Each row gives minimum direct gap, ionisation energy and electron affinity for one of 12 films with (11-20) faces. The numbers were calculated with optB88-vdW, using SIESTA 5.4.2. The geometries come from an earlier relaxation with PBE.

| crystal | crystal structure | film | minimum direct gap (eV) | ionisation energy (eV) | electron affinity (eV) |
|---|---|---|---|---|---|
| LiGaSe2(11-20) | R3m | 8.1 Å | 1.34 | 5.806 | 4.5 |
| Sb(11-20) | R-3m | 6.6 Å | 0.44 | 4.817 | 4.4 |
| GaInAs2(11-20) | P3m1 | 6.3 Å | 1.26 | 5.286 | 4.4 |
| ZnSiN2(11-20) | R3m | 9.2 Å | 1.24 | 5.606 | 4.4 |
| Bi(11-20) | R-3m | 6.9 Å | 0.47 | 4.488 | 4.3 |
| Al5Sb2P3(11-20) | R3m | 8.2 Å | 1.26 | 5.143 | 4.2 |
| Ga2SbAs(11-20) | R3m | 4.2 Å | 1.58 | 5.065 | 3.8 |
| AlGa2SbAs2(11-20) | P3m1 | 4.2 Å | 1.65 | 5.215 | 3.7 |
| Cd2TeSe(11-20) | R3m | 4.5 Å | 2.07 | 5.657 | 3.6 |
| LiScS2(11-20) | R-3m | 3.7 Å | 2.89 | 6.347 | 3.5 |
| Si5Ge(11-20) | P3m1 | 3.9 Å, H-capped | 2.22 | 5.293 | 3.1 |
| ZrSiC2(11-20) | P6_3mc | 8.3 Å | 1.05 | 3.648 | 2.7 |

LiScS2(11-20) has the largest minimum direct gap here (2.89 eV). Sb(11-20) has the smallest (0.44 eV). On the whole, the minimum direct gap is larger in crystals whose ionisation energy is higher. The tendency does not hold for ZnSiN2(11-20) compared with Ga2SbAs(11-20). ZnSiN2(11-20) has the higher ionisation energy, 5.606 eV against 5.065 eV. Its minimum direct gap of 1.24 eV is still smaller than the 1.58 eV of Ga2SbAs(11-20).